The 8 zinc-doped crystals in the table below were calculated with PBEsol in Quantum ESPRESSO 7.5, and for each we give the distance to the site's neighbours and maximum gap near the Fermi level.

| crystal | crystal structure | defect | mean distance to neighbours (Å) | max. gap near the Fermi level (eV) |
|---|---|---|---|---|
| AlIn3N4 | P-43m | Zn-doped, cell of 32 atoms | 2.0397 | 0.27 |
| GaInN2 | R3m | Zn-doped, cell of 28 atoms | 2.0045 | 0.29 |
| GaIn2P3 | P3m1 | Zn-doped, cell of 36 atoms | 2.4057 | 0.51 |
| AlBPN | P3m1 | Zn-doped, cell of 36 atoms | 1.9737 | 0.76 |
| GaAlN2 | P3m1 | Zn-doped, cell of 32 atoms | 1.9999 | 2.59 |
| NaLiNb2O6 | R3 | Zn-doped, cell of 40 atoms | 2.1938 | 2.64 |
| ScAl2GaN4 | P3m1 | Zn-doped, cell of 32 atoms | 2.0255 | 2.67 |
| LiNbO3 | R3c | Zn-doped, cell of 40 atoms | 2.0226 | 2.85 |

At the top end of the distance to the site's neighbours values sits Zn-doped GaIn2P3 with 2.4057 Å. At the bottom end is Zn-doped AlBPN with 1.9737 Å. The distance to the site's neighbours and the maximum gap near the Fermi level vary largely independently of each other across the table. Averaged over the 5 crystals that contain nitrogen, the distance to the site's neighbours is 2.0087 Å. For the remaining crystals it is 2.2074 Å.